Computed values of minimum optical phonon frequency and volume per atom: crystals of three elements

The table lists minimum optical phonon frequency and volume per atom for 13 crystals of three elements, calculated with PET-OMAD-S+D3(BJ) in UPET. The mean atomic mass is not a calculated result. It follows from the chemical formula.

| crystal | structure | min. optical phonon at Γ (cm⁻¹) | mean atomic mass (u) | volume per atom (Å³) |
|---|---|---|---|---|
| GaB5N6 | P-62m | -101.67 | 17 | 9.4 |
| SrZrO3 | cubic perovskite | -80.71 | 45 | 13.8 |
| MgCd5S6 | P3m1 | 24.29 | 65 | 23.7 |
| Al4SbAs3 | R3m | 44.49 | 57 | 23.6 |
| MgZnSe2 | R3m | 45.68 | 62 | 23.4 |
| H3CF | P2_1/c | 47.07 | 7 | 9.0 |
| InB7N8 | Cm | 53.55 | 19 | 11.3 |
| GaAlAs2 | R3m | 56.39 | 62 | 22.1 |
| Sb2TeSe2 | R-3m | 60.94 | 106 | 26.3 |
| Al2SbP | P3m1 | 62.38 | 52 | 23.7 |
| Al4As3P | Amm2 | 62.71 | 45 | 21.6 |
| Al4SbAs3 | P-43m | 70.72 | 57 | 23.7 |
| ZrRuN2 | R-3m | 154.82 | 55 | 10.1 |

Sorting the entries by minimum optical phonon frequency does not bring the volume per atom into any clear order. Across the table, the minimum optical phonon frequency ranges from -101.67 cm⁻¹ for GaB5N6 to 154.82 cm⁻¹ for ZrRuN2. Negative entries in the phonon table denote imaginary frequencies. Their presence indicates that the structure is not stable in this form.